**Crystals of space group Pm, calculated lattice parameter b and minimum direct gap**

The table holds lattice parameter b and minimum direct gap for 8 crystals of space group Pm. The values come from vdW-DF-C09 calculations run in SIESTA.

| crystal | b (Å) | minimum direct gap (eV) |
|---|---|---|
| Sn4Se3S | 4.172 | 0.56 |
| TaNbO5 | 3.863 | 2.27 |
| TaSbO5 | 3.838 | 1.41 |
| ScNbP2I2 | 3.789 | 0.75 |
| TaNb2VO10 | 3.771 | 1.67 |
| ScNbP2Br2 | 3.606 | 0.83 |
| Zn2CdSnO4 | 3.260 | 1.85 |
| Ge5SnN8 | 3.158 | 1.20 |

Sorting by lattice parameter b gives no recognisable order in minimum direct gap.